The Young's modulus, formation energy and Poisson's ratio listed here for 14 crystals of space group Cm that contain carbon are calculated values. We obtained them with PET-MAD-S 1.6 in UPET.

| crystal | Young's modulus (GPa) | formation energy (eV/atom) | Poisson's ratio |
|---|---|---|---|
| SiGe4C7 | 155.8 | 0.828 | 0.29 |
| Si7GeSn3C3 | 127.1 | 0.508 | 0.26 |
| Si7Ge2Sn3C2 | 124.5 | 0.331 | 0.25 |
| Si5Ge4PbC2 | 137.8 | 0.326 | 0.25 |
| Si5GeSnC5 | 294.1 | 0.202 | 0.22 |
| NbMoSi3C5 | 214.3 | 0.127 | 0.31 |
| Si4GeC5 | 399.4 | -0.203 | 0.17 |
| ZrHf3Si4C8 | 158.7 | -0.217 | 0.35 |
| TaNb2W3C5 | 353.5 | -0.310 | 0.28 |
| Ta3W3C5 | 386.9 | -0.317 | 0.29 |
| Ta4NbMoC6 | 350.1 | -0.598 | 0.27 |
| TiWCN | 330.0 | -0.768 | 0.29 |
| Zr5HfC3N3 | 344.7 | -1.426 | 0.24 |
| Hf2Ti2CN3 | 389.6 | -1.769 | 0.22 |

SiGe4C7 has the highest formation energy in the table, at 0.828 eV/atom. The lowest formation energy belongs to Hf2Ti2CN3, at -1.769 eV/atom. Across the table, a higher formation energy tends to go with a lower Young's modulus. Si4GeC5 and TiWCN are an example where the tendency fails: the formation energy of Si4GeC5 is higher (-0.203 eV/atom against -0.768 eV/atom), and still its Young's modulus, 399.4 GPa, is higher than the 330.0 GPa found for TiWCN. The same happens for Ta3W3C5 and Zr5HfC3N3. Although Ta3W3C5 has a higher formation energy (-0.317 eV/atom, against -1.426 eV/atom for Zr5HfC3N3), its Young's modulus is higher, at 386.9 GPa compared with 344.7 GPa. On average, the formation energy is -1.321 eV/atom for the 3 crystals that contain nitrogen, and 0.062 eV/atom for the rest.